## Calculated values: shear modulus, bulk modulus and elastic constant C11 of crystals that contain gallium

All values below are calculated results, not measurements: shear modulus, bulk modulus and elastic constant C11 of 9 crystals that contain gallium, obtained with PET-OMAD-S using UPET.

\begin{tabular}{lrrrr}
\hline
crystal & structure & shear modulus (GPa) & bulk modulus (GPa) & C11 (GPa) \\
\hline
BaMgGa3 & I-4m2 & 26.90 & 42 & 67.0 \\
Ga3BiAs2 & I-4m2 & 28.70 & 55 & 97.2 \\
Ga2Au & antifluorite & 11.71 & 84 & 93.0 \\
Y3GaN4 & P-43m & 29.13 & 124 & 151.2 \\
Sc3Ga3WO12 & R3 & 46.26 & 144 & 187.1 \\
AlGa3InN5 & R3m & 86.84 & 169 & 302.0 \\
ScAl2GaN4 & P-42m & 75.32 & 176 & 239.5 \\
GaN & zinc blende & 100.01 & 179 & 260.4 \\
Ga2CuSiN4 & P-6m2 & 67.91 & 208 & 352.4 \\
\hline
\end{tabular}

Sorting by elastic constant C11 roughly sorts by bulk modulus as well, with a higher elastic constant C11 usually meaning a higher bulk modulus. Ga3BiAs2 goes against this: its elastic constant C11 is higher than that of Ga2Au (97.2 GPa against 93.0 GPa), yet its bulk modulus is lower (55 GPa against 84 GPa). Not all of these crystals are necessarily makeable. The calculations don't address that, and some exist only on paper.